With VASP, the band gap and mean nearest-neighbour distance were computed at the r2SCAN level for 9 crystals that contain aluminium, which are collected in the following table.

| crystal | structure | band gap (eV) | mean nearest-neighbour distance (Å) |
|---|---|---|---|
| AlGa6Sb4N3 | R3m | 0.000 | 2.2267 |
| TiTaAl3Co3 | Pmm2 | 0.000 | 2.5664 |
| AlGa2SbP4 | Amm2 | 0.000 | 2.3835 |
| NbAl2Ni9 | P4/mmm | 0.000 | 2.4905 |
| TaAl2 | Cmmm | 0.000 | 2.7191 |
| AlGaIn6N8 | Cm | 0.666 | 2.0223 |
| BaAlGeH | P3m1 | 1.015 | 2.1484 |
| Y3AlGaIn3N8 | Cm | 1.427 | 2.2337 |
| LuAl2BiO6 | Fm-3m | 3.019 | 2.0039 |

At the upper end of the range of mean nearest-neighbour distance lies TaAl2 with 2.7191 Å. At the lower end lies LuAl2BiO6 with 2.0039 Å. In general, a larger mean nearest-neighbour distance goes with a smaller band gap in this table, although the relation does not hold for every pair. An exception to this tendency is Y3AlGaIn3N8: its mean nearest-neighbour distance is larger than that of AlGaIn6N8 (2.2337 Å against 2.0223 Å), yet its band gap is larger (1.427 eV against 0.666 eV). Although the mean nearest-neighbour distance is almost equal for AlGa6Sb4N3 and Y3AlGaIn3N8, at 2.2267 Å and 2.2337 Å, the band gap differs markedly: 0.000 eV for AlGa6Sb4N3 against 1.427 eV for Y3AlGaIn3N8.